Listed below are the shear modulus, Debye temperature and elastic constant C44 of 11 crystals that contain mercury. The numbers come from calculations with r2SCAN as the method and GPAW as the code. No calculation enters the mean atomic mass, which follows from the composition given by each formula.

```
crystal            structure  mean atomic mass (u)  shear modulus (GPa)  elastic Debye temperature (K)  C44 (GPa)
AlCuHg2Se4               I-4                   101                20.40                          200.1         29
Zn2HgTe2Se             I-4m2                   111                21.19                          197.5         28
HgS              zinc blende                   116                13.85                          155.5         22
ZnHgSe2               P6_3mc                   106                19.47                          191.4         18
HgS                   P3_221                   116                12.37                          142.7         16
HgS                   P6_3mc                   116                14.07                          156.6         12
HgS                 wurtzite                   116                14.11                          156.8         12
Hg2SeS                   R3m                   128                13.52                          147.8         12
CsHgCl3     cubic perovskite                    88                13.22                          177.4         11
HgTe                wurtzite                   164                13.26                          134.0         11
Hg3TeSeS                P3m1                   140                12.58                          138.1         11
```

In most pairs of crystals, the one with the higher shear modulus also has the higher elastic constant C44. Compare HgTe with HgS (P3_221): although HgTe has the higher shear modulus, 13.26 GPa as opposed to 12.37 GPa, its elastic constant C44 (11 GPa) is lower than that of HgS (P3_221) (16 GPa). HgS (zinc blende) and HgS (wurtzite) sit almost level in shear modulus (13.85 GPa and 14.11 GPa), while their elastic constant C44 values, 22 GPa and 12 GPa, are well apart.